## Table of formation energy, maximum zone-centre phonon frequency without LO shift and minimum optical phonon frequency for crystals that contain ruthenium

Using UPET at the PET-OMat-S level, the formation energy, maximum zone-centre phonon frequency without LO shift and minimum optical phonon frequency were obtained for 9 crystals that contain ruthenium. They are listed below.

| crystal | structure | formation energy (eV/atom) | max. phonon at Γ, no LO shift (cm⁻¹) | min. optical phonon at Γ (cm⁻¹) |
|---|---|---|---|---|
| Rh2Ru5 | C2/m | 0.066 | 209.28 | 127 |
| CuRu2 | fluorite | 1.011 | 290.93 | 109 |
| Al4NiCu2Ru | Pmmm | -0.473 | 399.24 | 108 |
| PdRuSi2 | P2_1 | -0.557 | 376.43 | 93 |
| Cu3Ru | Pmmm | 0.214 | 236.23 | 87 |
| Al8Ni2PtRu | C2 | -0.511 | 383.05 | 86 |
| RuSn2 | I4/mcm | -0.132 | 215.61 | 81 |
| ZrHfRuN3 | P2_1/m | -1.108 | 620.49 | -45 |
| TaRuN2 | P-6m2 | -0.150 | 576.69 | -168 |

At 1.011 eV/atom, the formation energy of CuRu2 is the highest in the table. That of ZrHfRuN3, -1.108 eV/atom, is the lowest. Crystals with a higher formation energy mostly have a lower maximum zone-centre phonon frequency without LO shift. TaRuN2 and PdRuSi2 go against this: TaRuN2 has the higher formation energy (-0.150 eV/atom against -0.557 eV/atom), yet its maximum zone-centre phonon frequency without LO shift is higher (576.69 cm⁻¹ against 376.43 cm⁻¹). CuRu2 and Rh2Ru5 are a further exception. CuRu2 has the higher formation energy (1.011 eV/atom against 0.066 eV/atom), yet its maximum zone-centre phonon frequency without LO shift of 290.93 cm⁻¹ is higher than that of Rh2Ru5, which is 209.28 cm⁻¹.

Negative values in the phonon table are to be read as imaginary frequencies. Their presence shows that the structure, as given, is unstable. Calculations of this sort leave open whether all these crystals can be made. Some have so far existed only on paper.